The table lists change in volume per atom and distance to the site's neighbours for 18 point defects in crystals that contain gold, calculated with PET-MAD-S 1.6 in UPET 0.3.1.

| crystal | crystal structure | defect | change in volume (%) | mean distance to neighbours (Å) |
|---|---|---|---|---|
| AuSn | NiAs type | 6.25% Si | -1.5 | 2.6880 |
| Au | fcc | Ru-doped, cell of 27 atoms | -1.3 | 2.8825 |
| MgAu2Sn2Pb | R3m | 12.5% Ge | -1.2 | 2.6739 |
| GaAuTe2 | P3m1 | 11.1% Zn | -0.8 | 2.7174 |
| LuInAu2 | Heusler | 12.5% Al | -0.7 | 2.7685 |
| InAuSn2 | P-6m2 | 25% Zn | -0.4 | 2.8522 |
| In2Au | antifluorite | Cd-doped, cell of 24 atoms | -0.3 | 2.8684 |
| LiCuAu | Imma | 8.33% Al | -0.2 | 3.0367 |
| Cu3AuSn4 | P2/m | In-doped, cell of 32 atoms | -0.1 | 2.7681 |
| TaAu3Te2S2 | Cmm2 | 12.5% Bi, −0.8% biaxial strain in the (010) plane | 0.0 | 2.7825 |
| Ag3Au | I4/mmm | In-doped, cell of 32 atoms | 0.5 | 2.9387 |
| KAu5 | P6/mmm | Rb-doped, cell of 36 atoms | 0.5 | 3.5730 |
| In2Au2BiSb | P-4m2 | 25% Sn | 0.9 | 2.8557 |
| CuAu2Sn3 | P6_3/mcm | 16.7% Ag | 1.2 | 2.8115 |
| CuAu3 | Cmmm | 25% Pt | 1.5 | 2.8681 |
| SrAuSi3 | I4mm | In-doped, cell of 25 atoms | 2.6 | 2.6937 |
| Li2GaAu | F-43m | 12.5% Pb | 3.0 | 2.8276 |
| ZnAu | CsCl type | 25% In | 6.4 | 2.8139 |

Sorting by distance to the site's neighbours gives no clear pattern in change in volume per atom. Of the crystals listed, Rb-doped KAu5 has the largest distance to the site's neighbours and MgAu2Sn2Pb with 12.5% Ge the smallest. TaAu3Te2S2 with 12.5% Bi and ZnAu with 25% In have nearly the same distance to the site's neighbours (2.7825 Å and 2.8139 Å) but clearly different changes in volume per atom (0.0 % and 6.4 %).